For 11 films with (110) faces we calculated the ionisation energy, electron affinity and minimum direct gap with RPBE, using VASP 6.6.1. The results are collected in the table below. The crystal structures used in these calculations had previously been relaxed with PBE.

```json
[
  {"crystal": "SiO2(110)", "crystal structure": "rutile", "film": "6.0 Å", "ionisation energy (eV)": 8.008, "electron affinity (eV)": 3.997, "minimum direct gap (eV)": 4.0},
  {"crystal": "BeSiN2(110)", "crystal structure": "I-42d", "film": "5.8 Å", "ionisation energy (eV)": 6.114, "electron affinity (eV)": 3.122, "minimum direct gap (eV)": 3.1},
  {"crystal": "TiSiO4(110)", "crystal structure": "I4_1md", "film": "8.8 Å", "ionisation energy (eV)": 7.626, "electron affinity (eV)": 5.308, "minimum direct gap (eV)": 2.3},
  {"crystal": "SiGe(110)", "crystal structure": "zinc blende", "film": "6.0 Å, H-capped", "ionisation energy (eV)": 4.715, "electron affinity (eV)": 3.094, "minimum direct gap (eV)": 1.6},
  {"crystal": "CdTe(110)", "crystal structure": "zinc blende", "film": "7.0 Å", "ionisation energy (eV)": 5.206, "electron affinity (eV)": 3.652, "minimum direct gap (eV)": 1.6},
  {"crystal": "ZnO(110)", "crystal structure": "zinc blende", "film": "4.9 Å", "ionisation energy (eV)": 5.697, "electron affinity (eV)": 4.153, "minimum direct gap (eV)": 1.5},
  {"crystal": "InN(110)", "crystal structure": "zinc blende", "film": "3.6 Å", "ionisation energy (eV)": 5.290, "electron affinity (eV)": 4.120, "minimum direct gap (eV)": 1.2},
  {"crystal": "ScN(110)", "crystal structure": "rock salt", "film": "6.4 Å", "ionisation energy (eV)": 3.342, "electron affinity (eV)": 2.315, "minimum direct gap (eV)": 1.2},
  {"crystal": "PbSe(110)", "crystal structure": "rock salt", "film": "13.2 Å", "ionisation energy (eV)": 4.593, "electron affinity (eV)": 3.567, "minimum direct gap (eV)": 1.0},
  {"crystal": "HfSiO4(110)", "crystal structure": "F-43m", "film": "8.7 Å", "ionisation energy (eV)": 5.802, "electron affinity (eV)": 5.151, "minimum direct gap (eV)": 0.7},
  {"crystal": "In3SbAs2(110)", "crystal structure": "–", "film": "13 Å, Sb at the surface", "ionisation energy (eV)": 4.446, "electron affinity (eV)": 4.112, "minimum direct gap (eV)": 0.3}
]
```

A larger minimum direct gap is, on the whole, accompanied by a higher ionisation energy. SiGe(110) and HfSiO4(110) depart from this pattern: with 1.6 eV against 0.7 eV, SiGe(110) has the larger minimum direct gap, yet its ionisation energy of 4.715 eV is lower than the 5.802 eV found for HfSiO4(110). Values of the ionisation energy range from 3.342 eV for ScN(110) to 8.008 eV for SiO2(110).